## Computed defect formation energy, outward shift of the neighbours and maximum shift of a host atom for point defects in crystals that contain arsenic

In this table, 11 point defects in crystals that contain arsenic appear with their defect formation energy, outward shift of the neighbours and maximum shift of a host atom. None of the numbers were measured. All were calculated with PET-OMat-S in UPET 0.3.1.

```
crystal      crystal structure                                                defect  defect formation energy (eV)  mean outward shift of neighbours (Å)  max. shift of a host atom (Å)
AlGa2As2P                 Imm2                   Ga-on-Al antisite, cell of 30 atoms                         0.355                                 0.008                            0.0
Al4As3P                    R3m      P-on-As antisite (site 1 of 3), cell of 32 atoms                        -0.273                                -0.058                            0.1
In3SbAsP                  P3m1                    P-on-As antisite, cell of 24 atoms                         0.087                                -0.063                            0.1
FeAs2                     Pnnm                   Fe-on-As antisite, cell of 24 atoms                         3.037                                 0.013                            0.1
Na2MnCoAs2               P-4m2                          Na vacancy, cell of 23 atoms                         0.662                                -0.028                            0.1
Al2GaAs3                  P3m1     As-on-Al antisite (site 2 of 2), cell of 24 atoms                         2.088                                 0.122                            0.1
Al2Ga2SbAs3                R3m  Al vacancy (next to 1 As and 3 Sb), cell of 31 atoms                         1.856                                -0.258                            0.3
Ga3Sb2As                 I-4m2           Ga vacancy (next to 4 Sb), cell of 29 atoms                         1.812                                -0.368                            0.4
In4As3P                    R3m            As vacancy (site 3 of 3), cell of 31 atoms                         2.143                                -0.144                            0.4
GaInAsP                   P3m1           In vacancy (next to 4 As), cell of 35 atoms                         2.364                                -0.400                            0.4
In6As5P                     Cm            As vacancy (site 2 of 5), cell of 23 atoms                         2.135                                -0.098                            0.6
```

Of all entries, the As-on-Al antisite in Al2GaAs3 has the largest outward shift of the neighbours (0.122 Å) and the In vacancy in GaInAsP the smallest (-0.400 Å). On the whole, maximum shift of a host atom and outward shift of the neighbours move in opposite directions: where the maximum shift of a host atom is larger, the outward shift of the neighbours tends to be smaller. One exception is the As-on-Al antisite in Al2GaAs3: its maximum shift of a host atom is larger than that of the Ga-on-Al antisite in AlGa2As2P (0.1 Å against 0.0 Å), yet its outward shift of the neighbours is larger, at 0.122 Å against 0.008 Å. For the crystals that contain antimony, 3 in number, the mean outward shift of the neighbours is -0.230 Å. The rest come to -0.073 Å. All defects are taken as neutral. Their energies refer to exchange of atoms with the pure elements.